### Table of mean nearest-neighbour distance, bulk modulus and Young's modulus: crystals of three elements

This table holds the mean nearest-neighbour distance, bulk modulus and Young's modulus of 12 crystals of three elements, calculated with SevenNet-l3i5 in SevenNet.

| crystal | structure | mean nearest-neighbour distance (Å) | bulk modulus (GPa) | Young's modulus (GPa) |
|---|---|---|---|---|
| MgSiN2 | I-42d | 1.850 | 176.50 | 248 |
| RuWO5 | Amm2 | 1.905 | 177.00 | 177 |
| LuGaO3 | P6_3cm | 1.997 | 170.44 | 205 |
| HfCrN2 | P-6 | 2.007 | 207.37 | 128 |
| Ta3CrO8 | Immm | 2.013 | 180.98 | 167 |
| HfTi3N4 | Pm-3m | 2.170 | 273.91 | 349 |
| Rb2Hf2O5 | P4/mmm | 2.239 | 90.12 | 111 |
| SrNb2C2 | P2/m | 2.264 | 98.60 | 57 |
| GePb2C | R3m | 2.515 | 41.58 | 29 |
| Zn3TeSe2 | Imm2 | 2.517 | 52.45 | 52 |
| CoCu2Ag | R3m | 2.565 | 138.25 | 114 |
| AuPtGe2 | Pnnm | 2.617 | 111.04 | 47 |

Of all entries, AuPtGe2 comes out with the largest mean nearest-neighbour distance (2.617 Å). The smallest mean nearest-neighbour distance is that of MgSiN2, at 1.850 Å. On the whole, the Young's modulus is lower where the mean nearest-neighbour distance is larger.

I note HfTi3N4 against RuWO5 as an exception: the mean nearest-neighbour distance is 2.170 Å vs. 1.905 Å, so the mean nearest-neighbour distance of HfTi3N4 is larger, while its Young's modulus, 349 GPa, is higher than the 177 GPa I get for RuWO5. I see the same break in the pattern for CoCu2Ag compared with SrNb2C2. CoCu2Ag has a larger mean nearest-neighbour distance, 2.565 Å to 2.264 Å, while its Young's modulus (114 GPa) is higher than that of SrNb2C2 (57 GPa).